# Computed volume per atom and density across crystals of space group R3m that contain nitrogen

All values below come from PET-OMat-S calculations in UPET 0.3.1 and give the volume per atom and density of 18 crystals of space group R3m that contain nitrogen.

| crystal | volume per atom (Å³) | density (g/cm³) |
|---|---|---|
| Al2Ga3Sb2N3 | 17.33 | 5.258 |
| HfSiCN | 10.25 | 9.417 |
| MgSiN2 | 11.08 | 3.013 |
| HfMo2Si2N5 | 9.61 | 8.585 |
| B4As2PN | 11.48 | 4.306 |
| Y2ScAlN4 | 12.33 | 5.147 |
| Si2GeN4 | 9.00 | 4.872 |
| BSbN2 | 10.75 | 6.199 |
| Ti2CN | 12.65 | 3.996 |
| B4Sb2PN | 13.73 | 5.016 |
| YGaN2 | 15.19 | 5.101 |
| AlIn4P4N | 23.17 | 4.473 |
| NbCrCN | 10.13 | 7.001 |
| ZnSnN2 | 14.03 | 6.277 |
| Ge2SiN4 | 9.60 | 5.667 |
| AlCuIN | 18.74 | 5.128 |
| ScAl2B2N5 | 9.52 | 3.324 |
| Al3Ga4N7 | 11.28 | 4.816 |

At the top in volume per atom stands AlIn4P4N with 23.17 Å³, at the bottom Si2GeN4 with 9.00 Å³. In this set, densities do not follow volumes per atom in any clear way. Density equals the mean atomic mass divided by the volume per atom. With mass in u and volume in Å³, multiplying by 1.6605 gives g/cm³. Of the crystals listed, 3 contain phosphorus. Their mean volume per atom is 16.13 Å³, that of the others 12.10 Å³. The density of HfMo2Si2N5, 8.585 g/cm³, differs clearly from that of ScAl2B2N5, 3.324 g/cm³, although their volumes per atom are close (9.61 Å³ and 9.52 Å³).